For 12 crystals that contain bismuth, the table gives band gap, effective electron mass and effective hole mass. The values come from r2SCAN+D3(BJ) calculations that I run in VASP. The structures come from an earlier relaxation with PBE+D3(BJ), not with the method used here. The mean atomic mass is not a calculated result. It follows from the formula alone.

| crystal | band gap (eV) | mean atomic mass (u) | electron mass (mₑ) | hole mass (mₑ) |
|---|---|---|---|---|
| BiSb3Te4Se2 (Pm) | 0.31 | 124.26 | 0.21 | 0.06 |
| Bi2Te3 (R-3m) | 0.47 | 160.15 | 0.11 | 0.07 |
| Bi2Sb2Te5S (Pm) | 0.44 | 133.15 | 0.22 | 0.10 |
| Bi4Te3Se3 (P2/m) | 0.41 | 145.56 | 0.12 | 0.10 |
| Bi2Sb4Te3Se6 (C2/m) | 0.51 | 117.44 | 0.14 | 0.12 |
| BiSbTeSe2 (R3m) | 0.57 | 123.26 | 0.15 | 0.13 |
| Bi2Sb2Te3S3 (Cm) | 0.60 | 114.05 | 0.17 | 0.18 |
| BiSb3S6 (R3m) | 0.45 | 76.66 | 0.22 | 0.30 |
| Bi2Sb2Se3S3 (R3m) | 0.51 | 99.46 | 0.21 | 0.34 |
| BiTeCl (P6_3mc) | 1.48 | 124.01 | 0.21 | 0.74 |
| BiSbI6 (R3) | 2.40 | 136.52 | 0.54 | 1.39 |
| Bi2S3 (Pnma) | 1.46 | 102.83 | 0.40 | 1.41 |

BiSbI6 has the largest band gap in the table, 2.40 eV, and BiSb3Te4Se2 the smallest, 0.31 eV. The effective hole mass and the band gap mostly go together. A larger effective hole mass usually comes with a larger band gap. Compare BiSb3S6 with Bi2Sb4Te3Se6. The effective hole mass is 0.30 mₑ for BiSb3S6 and 0.12 mₑ for Bi2Sb4Te3Se6. The band gap is 0.45 eV and 0.51 eV. So BiSb3S6 has the larger effective hole mass and yet the smaller band gap. Averaged over the crystals that contain tellurium, 8 in all, the band gap is 0.60 eV. For the rest it is 1.21 eV.